# Lattice parameter a, minimum direct gap and lattice parameter b computed for a set of crystals of space group P2 that contain oxygen

Below are the calculated lattice parameter a, minimum direct gap and lattice parameter b of 9 crystals of space group P2 that contain oxygen. The calculations used PBE as implemented in CP2K. Not every crystal in this set has necessarily been made, and some exist only on paper. Calculations of this kind cannot settle whether they can be.

```
crystal     a (Å)  minimum direct gap (eV)  b (Å)
AlCuMo2O8    4.59                    0.625   5.65
SiSn3O8      4.65                    1.018   5.69
ZrSiGePbO8   4.61                    1.128   5.67
HfSn3O8      4.87                    1.774   5.82
ZrGePbO6     5.87                    2.127   6.57
TaAl2SbO8    4.57                    2.512   5.53
TaAl2PO8     4.39                    3.433   5.32
Sc2TaNbO8    4.84                    3.604   5.73
TiSiO4       5.85                    3.842   5.35
```

The largest lattice parameter b in the table belongs to ZrGePbO6 (6.57 Å), the smallest to TaAl2PO8 (5.32 Å). As a rule, though not without exceptions, the lattice parameter a is larger for crystals whose lattice parameter b is larger. The tendency does not hold for SiSn3O8 and TiSiO4. Although the lattice parameter b of SiSn3O8 is larger (5.69 Å compared with 5.35 Å), its lattice parameter a of 4.65 Å is smaller than the 5.85 Å of TiSiO4. For TaAl2PO8 and TiSiO4, the lattice parameter b is nearly equal (5.32 Å against 5.35 Å), whereas the lattice parameter a differs markedly (4.39 Å against 5.85 Å).